Mean nearest-neighbour distance, electron affinity, surface energy and band gap across films with (001) faces that contain sulfur

The table below lists the calculated mean nearest-neighbour distance, electron affinity, surface energy and band gap of 10 films with (001) faces that contain sulfur. All values were obtained with r2SCAN in the unnamed code.

| crystal | crystal structure | film | mean nearest-neighbour distance (Å) | electron affinity (eV) | surface energy (J/m²) | band gap (eV) |
|---|---|---|---|---|---|---|
| BaTiS4(001) | C2/c | 8.3 Å | 2.3182 | 3.77 | 0.3 | 1.6 |
| KNa2SbS4(001) | I-42m | 7.8 Å | 2.5845 | 3.64 | 0.2 | 2.9 |
| PbS(001) | rock salt | 12.0 Å | 2.7052 | 2.87 | 0.2 | 1.8 |
| CaSO4(001) | Cmcm | 10.5 Å | 1.6181 | 1.13 | 0.4 | 6.3 |
| Ba2SrS3(001) | Immm | 13.2 Å | 3.0412 | 1.43 | 0.7 | 2.4 |
| MgNb2S4(001) | Pnnm | 8.4 Å | 2.4306 | 4.18 | 1.6 | 0.2 |
| Ag2SO3(001) | P2_1/c | 14.1 Å | 1.7720 | 3.46 | 0.4 | 2.7 |
| TaInSe2S2(001) | P2_1/c | 9.5 Å | 2.4347 | 4.66 | 0.1 | 0.4 |
| RuS2(001) | Pnnm | 19.8 Å | 2.2475 | 4.71 | 1.6 | 0.3 |
| Bi2SO2(001) | Pnnm | 5.7 Å | 2.2500 | 4.62 | 0.9 | 0.4 |

The band gap ranges from 0.2 eV for MgNb2S4(001) to 6.3 eV for CaSO4(001). As a rule, though not without exceptions, the band gap falls as the electron affinity rises. The tendency does not hold everywhere. For KNa2SbS4(001), the electron affinity is 3.64 eV, above the 2.87 eV of PbS(001), but the band gap of KNa2SbS4(001), 2.9 eV, is larger than that of PbS(001), 1.8 eV. Averaged over the 3 crystals that contain oxygen, the band gap is 3.1 eV. For the remainder, the average is 1.4 eV.